For 14 crystals that contain calcium, the formation energy and maximum zone-centre phonon frequency without LO shift were calculated with r2SCAN, using VASP. The results are given in the table below.

| crystal | structure | formation energy (eV/atom) | max. phonon at Γ, no LO shift (cm⁻¹) |
|---|---|---|---|
| CaTeO4 | I4_1/a | −1.964 | 791.03 |
| CaWO3 | cubic perovskite | −2.470 | 710.51 |
| CaZrO3 | cubic perovskite | −3.453 | 610.99 |
| CaSiAs2 | I-42d | −0.698 | 414.02 |
| Ca2MgS3 | P-3m1 | −2.172 | 347.92 |
| Ca2MgSe3 | P-3m1 | −2.012 | 290.06 |
| CaO | rock salt | −3.247 | 290.01 |
| CaCl2 | Pbcn | −2.720 | 258.04 |
| CaCl2 | Pnnm | −2.719 | 250.91 |
| CaMg2Bi2 | P-3m1 | −0.702 | 240.16 |
| CaPd2As2 | I4/mmm | −0.807 | 239.21 |
| Sr2CaSe3 | P-3m1 | −2.349 | 231.96 |
| RbCaBr3 | cubic perovskite | −2.303 | 216.30 |
| Ca2AgSb | Heusler | −0.763 | 174.14 |

At the upper end of the maximum zone-centre phonon frequency without LO shift values is CaTeO4, with 791.03 cm⁻¹. At the lower end is Ca2AgSb, with 174.14 cm⁻¹. The formation energy does not follow the maximum zone-centre phonon frequency without LO shift in any clear way across this set. Averaged over the 4 crystals that contain oxygen, the maximum zone-centre phonon frequency without LO shift is 600.63 cm⁻¹, compared with 266.27 cm⁻¹ for the rest.